# Minimum direct gap, surface energy and electron affinity for a set of films with (001) faces

Below, 7 films with (001) faces are compared by their minimum direct gap, surface energy and electron affinity. Every entry is a calculated result, obtained with r2SCAN in VASP.

```json
[
  {"crystal": "HfSe2(001)", "crystal structure": "P2_1/c", "film": "6.6 Å", "minimum direct gap (eV)": 1.748, "surface energy (J/m²)": 0.346, "electron affinity (eV)": 4.717},
  {"crystal": "Sr2PdO3(001)", "crystal structure": "Immm", "film": "19.1 Å", "minimum direct gap (eV)": 0.795, "surface energy (J/m²)": 0.726, "electron affinity (eV)": 2.367},
  {"crystal": "SrHfO3(001)", "crystal structure": "Pnma", "film": "5.7 Å", "minimum direct gap (eV)": 3.699, "surface energy (J/m²)": 1.355, "electron affinity (eV)": 1.750},
  {"crystal": "NaMgSb(001)", "crystal structure": "P4/nmm", "film": "7.6 Å", "minimum direct gap (eV)": 1.798, "surface energy (J/m²)": 0.246, "electron affinity (eV)": 1.500},
  {"crystal": "MgO(001)", "crystal structure": "rock salt", "film": "12.5 Å", "minimum direct gap (eV)": 4.328, "surface energy (J/m²)": 1.103, "electron affinity (eV)": 1.120},
  {"crystal": "Li2SO4(001)", "crystal structure": "P2_1/c", "film": "7.9 Å", "minimum direct gap (eV)": 6.624, "surface energy (J/m²)": 0.318, "electron affinity (eV)": 0.676},
  {"crystal": "NaH(001)", "crystal structure": "rock salt", "film": "12.0 Å", "minimum direct gap (eV)": 4.557, "surface energy (J/m²)": 0.255, "electron affinity (eV)": 0.564}
]
```

The minimum direct gap ranges from 0.795 eV for Sr2PdO3(001) to 6.624 eV for Li2SO4(001). The table shows a tendency for the electron affinity to decrease as the minimum direct gap increases. HfSe2(001) and Sr2PdO3(001) run against this tendency. HfSe2(001) has the larger minimum direct gap (1.748 eV against 0.795 eV), yet its electron affinity is larger (4.717 eV against 2.367 eV).